Table of substitution energy and density of states near the Fermi level for point defects in crystals that contain aluminium

I ran PBE calculations in GPAW for 14 point defects in crystals that contain aluminium. The table gives their substitution energy and density of states near the Fermi level.

| crystal | crystal structure | defect | substitution energy (eV) | DOS within 0.4 eV of the Fermi level (states/eV per atom) |
|---|---|---|---|---|
| BaAlGe | P-6m2 | Ga-doped, +2.25% biaxial strain in the (0001) plane, cell of 24 atoms | −0.18 | 0.543 |
| Al2NiRu | Heusler | Pt-doped, cell of 32 atoms | −0.73 | 0.370 |
| AlW2Si3 | P4mm | Sn-doped, cell of 24 atoms | 1.67 | 0.343 |
| TiAl6W | C2/m | Ge-doped, cell of 24 atoms | 0.79 | 0.346 |
| TiAl10Mo | R-3 | Sn-doped, cell of 48 atoms | 0.73 | 0.385 |
| LaYAl4 | F-43m | Zr-doped, cell of 24 atoms | 0.13 | 0.547 |
| GaAl3As4 | P2/m | Si-doped, cell of 32 atoms | 0.82 | 0.322 |
| Al6Re | Cmcm | Ga-doped, cell of 28 atoms | 0.15 | 0.250 |
| Zr10Al3Sb3 | P-62m | Ge-doped, cell of 32 atoms | −0.92 | 0.664 |
| Al4CuRh | I422 | Zn-doped, cell of 24 atoms | 0.47 | 0.418 |
| MgAlAg2 | Heusler | Pd-doped, cell of 32 atoms | −1.47 | 0.235 |
| ZrAl3 | I4/mmm | Cd-doped, cell of 36 atoms | 0.97 | 0.398 |
| Ti2AlC | P6_3/mmc | Ga-doped, cell of 32 atoms | −0.19 | 0.403 |
| TaAl5CuW | P4/mmm | Zn-doped, cell of 32 atoms | −0.55 | 0.300 |

In this set, the density of states near the Fermi level doesn't follow the substitution energy in any clear direction. All defects here are neutral, and the energies assume atoms are exchanged with the pure elements.